Young's modulus and elastic constant C44 were calculated for 13 crystals of three elements with PBEsol in the unnamed plane-wave code and are collected below.

```
crystal	structure	Young's modulus (GPa)	C44 (GPa)
NbMoN2	P-6m2	498.8	166.5
Sn3SeS2	P-3m1	78.0	50.5
TiTa3N2	P3m1	323.3	120.5
GaAlSb2	P3m1	73.9	23.0
Gd2BiN	P4/nmm	86.5	19.6
Zr3CN2	I4/mmm	427.4	151.0
Sc3AgN	Pm-3m	113.0	54.2
Cu2AgRu	P3m1	159.4	46.6
TaNbN2	P-6	470.3	195.9
Sr3NiO4	Pm-3m	138.8	48.2
Nb2RuC	P6_3/mmc	232.5	60.5
YPtBi	half-Heusler	118.5	45.7
TiCuMo	P4/nmm	223.4	77.8
```

Of all entries, TaNbN2 has the highest elastic constant C44 and Gd2BiN the lowest (195.9 GPa and 19.6 GPa). Where the Young's modulus is higher, the elastic constant C44 is mostly higher too. Cu2AgRu and Sc3AgN go against the trend. Young's modulus: 159.4 GPa and 113.0 GPa. Elastic constant C44: 46.6 GPa and 54.2 GPa, so the elastic constant C44 of Cu2AgRu is lower. Mean elastic constant C44: 141.0 GPa for the 3 crystals that contain niobium, 63.7 GPa for the others.